**Crystals of three elements, formation energy and mean nearest-neighbour distance**

I calculated the formation energy and mean nearest-neighbour distance of 11 crystals of three elements with LDA in GPAW 26.7.0, and the table below lists the results. The mean atomic mass is not a result of the calculations. It follows from the formula.

| crystal | formation energy (eV/atom) | mean atomic mass (u) | mean nearest-neighbour distance (Å) |
|---|---|---|---|
| LaPd2Pb (P4/mmm) | -0.5454 | 139.7 | 3.01 |
| ZnPtSn2 (P-3m1) | -0.3469 | 124.5 | 2.63 |
| TiSnSe4 (P3m1) | -0.6964 | 80.4 | 2.60 |
| MoTeSe (P-6m2) | -0.4995 | 100.8 | 2.60 |
| WTeS (P-6m2) | -0.5041 | 114.5 | 2.54 |
| Mn4Ni3Pd (Im-3m) | 0.2047 | 62.8 | 2.48 |
| Ti2Se3S (P3m1) | -1.2405 | 60.8 | 2.47 |
| Ga2SbP (P-4m2) | -0.2013 | 73.0 | 2.45 |
| SiGe10Sn (Pm) | 0.0257 | 72.8 | 2.43 |
| VPt2Si3 (Pmc2_1) | -0.6710 | 87.6 | 2.41 |
| Ga3BAs4 (P-43m) | -0.1316 | 65.0 | 2.24 |

On the whole the mean nearest-neighbour distance goes up with the mean atomic mass, with some exceptions. Compare VPt2Si3 and Mn4Ni3Pd. The mean atomic mass of VPt2Si3 is higher (87.6 u against 62.8 u), and still its mean nearest-neighbour distance is smaller (2.41 Å against 2.48 Å). LaPd2Pb has the largest mean nearest-neighbour distance in the table (3.01 Å), and Ga3BAs4 has the smallest mean nearest-neighbour distance (2.24 Å).